SCAN calculations in VASP gave the effective electron mass and band gap listed here for 11 crystals that contain magnesium.

| crystal | structure | electron mass (mₑ) | band gap (eV) |
|---|---|---|---|
| Mg3SiSn2N6 | P31m | 0.138 | 0.3 |
| Mg6Sb3As | R-3m | 0.256 | 0.5 |
| MgSb2O6 | P-42_1m | 0.242 | 0.7 |
| YbMg2BiSb | P3m1 | 0.253 | 0.8 |
| NaMgCuTe2 | P-4m2 | 0.152 | 1.4 |
| Mg4AsBr5 | P-62m | 0.270 | 2.4 |
| MgBeC4 | Cmmm | 0.408 | 2.4 |
| MgZnO2 | P-4m2 | 0.290 | 2.5 |
| Mg4SiSnO8 | F-43m | 0.361 | 3.9 |
| MgS | wurtzite | 0.279 | 4.2 |
| Mg4SiGeO8 | F-43m | 0.379 | 4.7 |

- The largest band gap belongs to Mg4SiGeO8 at 4.7 eV, the smallest band gap to Mg3SiSn2N6 at 0.3 eV.
- Crystals with a larger band gap mostly have a larger effective electron mass as well.
- MgS and MgBeC4 are an exception. With 4.2 eV against 2.4 eV, MgS has the larger band gap, yet its effective electron mass of 0.279 mₑ is smaller than the 0.408 mₑ of MgBeC4.
- The band gap averages 0.7 eV among the 3 crystals that contain antimony and 2.7 eV among the rest.